# Calculated density of states near the Fermi level and work function of films with (100) faces

For 8 films with (100) faces, the density of states near the Fermi level and work function were calculated with vdW-DF-cx using SIESTA, and the results are collected below. Lattice parameters and atomic positions were fixed at the values from an r2SCAN relaxation.

```
crystal          crystal structure    film  DOS within 0.2 eV of the Fermi level (states/eV per atom)  work function (eV)
TiAl(100)                   P4/nmm   5.6 Å                                                       0.92                 3.3
Mg2Cu2SnSb(100)             Pmn2_1   8.7 Å                                                       0.37                 4.0
NbWSi4(100)                   Cmmm   6.9 Å                                                       0.81                 4.1
TiNiSiGe(100)               Pmn2_1   5.8 Å                                                       0.81                 4.3
ZrNi2Si2(100)               I4/mmm   5.6 Å                                                       0.80                 4.4
WMo(100)                      C2/m  13.3 Å                                                       0.70                 4.4
Si7C(100)                     C2/m  11.2 Å                                                       0.34                 4.4
PdPtSi(100)                  I-4m2  12.1 Å                                                       0.31                 5.0
```

PdPtSi(100) has the largest work function (5.0 eV) and TiAl(100) the smallest work function (3.3 eV). Crystals with a larger work function tend to have a lower density of states near the Fermi level. TiNiSiGe(100) runs against this trend: its work function is larger than that of Mg2Cu2SnSb(100) (4.3 eV against 4.0 eV), yet its density of states near the Fermi level is higher (0.81 states/eV per atom against 0.37 states/eV per atom).